**Calculated maximum gap near the Fermi level, substitution energy and distance to the site's neighbours of point defects in crystals that contain hafnium**

We begin with a table of 7 point defects in crystals that contain hafnium. It shows the maximum gap near the Fermi level, substitution energy and distance to the site's neighbours of each crystal, calculated in Quantum ESPRESSO with PBE.

```
crystal,crystal structure,defect,max. gap near the Fermi level (eV),substitution energy (eV),mean distance to neighbours (Å)
HfGeO4,Cmmm,"Si-doped, cell of 24 atoms",1.56,-2.4,1.86
HfTiNi2O6,R3,"Cu-doped, cell of 40 atoms",0.87,0.6,2.15
HfGeSn2N4,Cm,"In-doped, cell of 32 atoms",1.40,1.4,2.15
Zr3HfO8,Amm2,"Sc-doped, cell of 24 atoms",4.12,2.6,2.10
Ba3HfTi2O9,Pmm2,"Cl-doped, cell of 30 atoms",2.36,3.8,2.54
Li2HfWO6,R3,"Pd-doped, cell of 40 atoms",0.65,5.5,2.24
ZrHfO4,P-4m2,"Bi-doped, cell of 24 atoms",3.31,8.1,2.22
```

The maximum gap near the Fermi level does not follow the substitution energy in any clear way here. The maximum gap near the Fermi level ranges from 0.65 eV for Pd-doped Li2HfWO6 to 4.12 eV for Sc-doped Zr3HfO8.

We treat only neutral defects, and we compute their energies for atoms exchanged with the pure elements.